Calculated band gaps for crystals of space group Cmcm that contain copper

Below, the band gaps of 8 crystals of space group Cmcm that contain copper are shown. These values were obtained from PBEsol calculations in FLEUR. A separate method, PBE, was used earlier to relax the structures. The mean atomic mass is not a result of the calculations. It follows from the formula.

```
crystal    band gap (eV)  mean atomic mass (u)
SrCuBiS3             1.4                  76.1
SrCuBiO3             1.3                  68.0
SrCuBiSe3            1.1                  99.5
K2CuAs               1.0                  54.2
CuBiSCl2             0.6                  75.1
KZrCuS3              0.6                  48.3
MgAl2Cu              0.0                  35.5
SrCuO2               0.0                  45.8
```

No steady rise or fall in band gap is found down the group: SrCuBiO3 1.3 eV, SrCuBiS3 1.4 eV, SrCuBiSe3 1.1 eV. Only one element is changed. The mean atomic mass and the band gap tend to rise together. A higher mean atomic mass is mostly found with a larger band gap. CuBiSCl2 is an exception. Its mean atomic mass is higher than that of K2CuAs (75.1 u against 54.2 u). Yet its band gap, 0.6 eV, is smaller than that of K2CuAs, 1.0 eV.